Computed minimum direct gap, minimum optical phonon frequency, transverse speed of sound and longitudinal speed of sound for a set of crystals of space group R3m

For 6 crystals of space group R3m, the minimum direct gap, minimum optical phonon frequency, transverse speed of sound and longitudinal speed of sound were determined by calculation. The method was LDA and the code was Quantum ESPRESSO.

\begin{tabular}{lrrrr}
\hline
crystal & minimum direct gap (eV) & min. optical phonon at Γ (cm⁻¹) & transverse speed of sound (km/s) & longitudinal speed of sound (km/s) \\
\hline
Al4AsP3 & 2.1 & 68.3 & 4.062 & 7.281 \\
Be3CdSe3S & 2.5 & 86.6 & 2.869 & 5.262 \\
AlB3As2P2 & 1.4 & 90.9 & 4.953 & 8.090 \\
Al2SbAs & 0.5 & 57.1 & 2.906 & 5.190 \\
BeHgS2 & 0.8 & 55.0 & 2.223 & 4.359 \\
MgHgS2 & 0.6 & 42.6 & 1.793 & 4.069 \\
\hline
\end{tabular}

Values of the minimum optical phonon frequency range from 42.6 cm⁻¹ for MgHgS2 to 90.9 cm⁻¹ for AlB3As2P2. In broad terms, the minimum optical phonon frequency tends to be higher where the longitudinal speed of sound is higher. Al4AsP3 and Be3CdSe3S run counter to this tendency. The longitudinal speed of sound of Al4AsP3 (7.281 km/s) exceeds that of Be3CdSe3S (5.262 km/s), whereas the minimum optical phonon frequency of Al4AsP3 (68.3 cm⁻¹) is lower than that of Be3CdSe3S (86.6 cm⁻¹). For Be3CdSe3S and Al2SbAs, the longitudinal speed of sound differs only slightly (5.262 km/s versus 5.190 km/s), while the minimum optical phonon frequency differs clearly (86.6 cm⁻¹ versus 57.1 cm⁻¹).